I ran LDA calculations in SIESTA 5.4.2 for 10 crystals of 5 elements and collected their density, formation energy, mean nearest-neighbour distance and band gap in the table below.

```
crystal         structure  density (g/cm³)  formation energy (eV/atom)  mean nearest-neighbour distance (Å)  band gap (eV)
ZrSn2Te3SeS2         P3m1             6.04                     −0.5990                                 2.74            0.0
Zn3CdTe2SeS          P3m1             5.52                     −0.3852                                 2.49            0.0
Al2Ga2In4Se5S3         Pm             4.75                     −0.6397                                 2.45            0.8
Al2GaIn5As2P6          Cm             4.51                     −0.2886                                 2.45            0.6
Ga2In2SbAsP2           Pm             5.23                     −0.2104                                 2.44            0.0
Zn2Cd2TeSeS2         Amm2             5.35                     −0.5507                                 2.43            0.7
Mg3Zn3TeSe3S2        P31m             4.06                     −0.9234                                 2.42            1.8
AlGa4InSe3S3           Cm             4.53                     −0.6818                                 2.39            1.0
ZrHf2TiWN5           Imm2            11.76                     −2.0222                                 2.17            0.0
CaCdCu2Sn4O8         I4mm             6.47                     −1.4683                                 2.10            0.0
```

ZrHf2TiWN5 has the highest density in the table, at 11.76 g/cm³, and Mg3Zn3TeSe3S2 the lowest density, at 4.06 g/cm³. Density and band gap broadly move in opposite directions. Most crystals with a higher density have a smaller band gap. One exception is Al2Ga2In4Se5S3: its density is higher than that of Al2GaIn5As2P6 (4.75 g/cm³ against 4.51 g/cm³), yet its band gap is larger (0.8 eV against 0.6 eV). I split the table into the 6 crystals that contain selenium and the remainder. The mean density is 5.04 g/cm³ in the first group and 6.99 g/cm³ in the second.